Crystals that contain selenium: formation energy, volume per atom and band gap

We take 13 crystals that contain selenium and compare their formation energy, volume per atom and band gap, calculated with optB88-vdW using VASP.

```
crystal              formation energy (eV/atom)  volume per atom (Å³)  band gap (eV)
Sb2Se3 (R-3m)                            -0.276                  27.7           0.00
AlWSe2S2 (Cmmm)                          -0.575                  20.9           0.00
Hg4TeSe3 (P-43m)                         -0.099                  32.1           0.00
GeSeS (P3m1)                             -0.218                  22.0           0.00
Ga2TeSe (P-3m1)                          -0.438                  28.4           0.26
Pb2SeS (R-3m)                            -0.671                  28.2           0.44
BiSeS (C2/m)                             -0.376                  26.3           0.65
CdPb2SeS2 (P-3m1)                        -0.638                  25.6           0.69
Ga2SeS (P-6m2)                           -0.671                  23.7           0.83
MgCu2SiSe2S2 (Fmm2)                      -0.702                  20.6           1.09
Al2TeSe (R3m)                            -0.604                  28.6           1.11
AlSiSe (R-3m)                            -0.565                  23.8           1.25
Ca2TeSe (P-6m2)                          -1.896                  29.3           1.71
```

On the whole, the crystals with a larger band gap are the ones with a lower formation energy. Take AlSiSe and Pb2SeS: the band gap is larger for AlSiSe (1.25 eV against 0.44 eV), but the formation energy is higher (-0.565 eV/atom against -0.671 eV/atom).